Change in volume per atom and distance to the site's neighbours of point defects in crystals that contain phosphorus, computed values

Listed here are 15 point defects in crystals that contain phosphorus together with their change in volume per atom and distance to the site's neighbours, which were computed with PBEsol using VASP.

| crystal | crystal structure | defect | change in volume (%) | mean distance to neighbours (Å) |
|---|---|---|---|---|
| Al2PN | P3m1 | 25% Se | 1.96 | 2.4198 |
| B3PN2 | Cmc2_1 | 16.7% Si | 8.26 | 1.9049 |
| GaInAsP | R3m | Pb-doped, cell of 28 atoms | 2.93 | 2.7492 |
| Ga2AsP | R3m | 7.14% Si | 0.22 | 2.3338 |
| Al2GaAs2P | P3m1 | S-doped, cell of 24 atoms | -1.27 | 2.4320 |
| Al4GaSb3P2 | R3m | As-doped, cell of 30 atoms | 0.72 | 2.5301 |
| ZrOsP | P-62m | 16.7% Ta | -1.14 | 2.9468 |
| Mo2As3P | Cm | Si-doped, cell of 36 atoms | 0.13 | 2.5449 |
| ZrRuP | Pnma | As-doped, cell of 24 atoms | 1.04 | 2.6481 |
| In5As4P | R3m | 25% Ge | 0.28 | 2.6592 |
| In3AsP2 | Pmm2 | Sn-doped, cell of 24 atoms | 2.69 | 2.7457 |
| Li2Fe2AsP | P4mm | Co-doped, cell of 24 atoms | -0.10 | 2.2534 |
| NbP | WC type | 12.5% Cr, +1.5% biaxial strain in the (0001) plane | -1.89 | 2.4447 |
| Ga4In2AsP5 | Pm | 10% Ge | 1.06 | 2.4349 |
| B3Sb2P | P3m1 | S-doped, +1% biaxial strain in the (0001) plane, cell of 24 atoms | -2.37 | 2.0400 |

The values give no clear sign that the change in volume per atom depends on the distance to the site's neighbours here. At one end of the range stands B3PN2 with 16.7% Si, whose change in volume per atom of 8.26 % is the largest in the table, and at the other end S-doped B3Sb2P, with -2.37 %.